Computed substitution energy, maximum gap near the Fermi level and change in volume per atom across arsenic-doped crystals

This table gathers calculated values of substitution energy, maximum gap near the Fermi level and change in volume per atom for 15 arsenic-doped crystals. The calculations used r2SCAN+rVV10 and were run in the unnamed plane-wave code.

\begin{tabular}{lrrrrr}
\hline
crystal & crystal structure & defect & substitution energy (eV) & max. gap near the Fermi level (eV) & change in volume (\%) \\
\hline
Ge4SnTe4Se & R3m & As-doped, cell of 30 atoms & 0.416 & 0.43 & -2.89 \\
Si2Ge & P-3m1 & As-doped, −1.2\% biaxial strain in the (0001) plane, cell of 54 atoms & 0.516 & 0.24 & 0.28 \\
Pt2Bi2O7 & Fd-3m & As-doped, cell of 44 atoms & 0.733 & 0.91 & -0.53 \\
ScInTe3 & Cmc2\_1 & As-doped, cell of 30 atoms & 1.445 & 0.54 & -1.66 \\
W2SeS3 & P-3m1 & As-doped, cell of 36 atoms & 1.601 & 0.68 & -0.60 \\
SnS2 & CdI2 type & As-doped, cell of 27 atoms & 2.008 & 0.95 & -1.26 \\
Pt2Sn3S10 & C2/m & As-doped, cell of 45 atoms & 2.246 & 0.88 & -0.64 \\
GaN & zinc blende & As-doped, cell of 54 atoms & 3.600 & 1.46 & 2.94 \\
SiC & P6\_3mc & As-doped, cell of 32 atoms & 3.739 & 2.39 & 0.91 \\
ZnS & P6\_3mc & As-doped, cell of 32 atoms & 4.285 & 1.14 & 2.01 \\
PbTiO3 & P4mm & As-doped, cell of 40 atoms & 7.471 & 0.97 & 2.01 \\
LiNbO2 & P6\_3/mmc & As-doped, cell of 32 atoms & 7.478 & 1.34 & 8.39 \\
ZnAl2O4 & spinel & As-doped, cell of 56 atoms & 7.482 & 3.10 & 1.79 \\
ZnAlNO & Pmc2\_1 & As-doped, cell of 32 atoms & 7.568 & 0.81 & 4.98 \\
AlAgO2 & P6\_3/mmc & As-doped, cell of 32 atoms & 7.601 & 0.30 & 3.56 \\
\hline
\end{tabular}

The change in volume per atom ranges from -2.89 % for As-doped Ge4SnTe4Se to 8.39 % for As-doped LiNbO2. As a general tendency, the change in volume per atom is larger in crystals whose substitution energy is higher. As-doped SnS2 and As-doped Si2Ge go against this trend: As-doped SnS2 has the higher substitution energy of the two (2.008 eV against 0.516 eV), yet its change in volume per atom is smaller (-1.26 % against 0.28 %). As-doped ZnAl2O4 and As-doped GaN do not follow the tendency either, since As-doped ZnAl2O4 has the higher substitution energy (7.482 eV vs. 3.600 eV) while its change in volume per atom is smaller than that of As-doped GaN (1.79 % vs. 2.94 %). For As-doped LiNbO2 and As-doped AlAgO2, the substitution energy is almost the same (7.478 eV and 7.601 eV), while the change in volume per atom differs markedly (8.39 % and 3.56 %). Energies are given for neutral defects, where atoms are exchanged with the pure elements.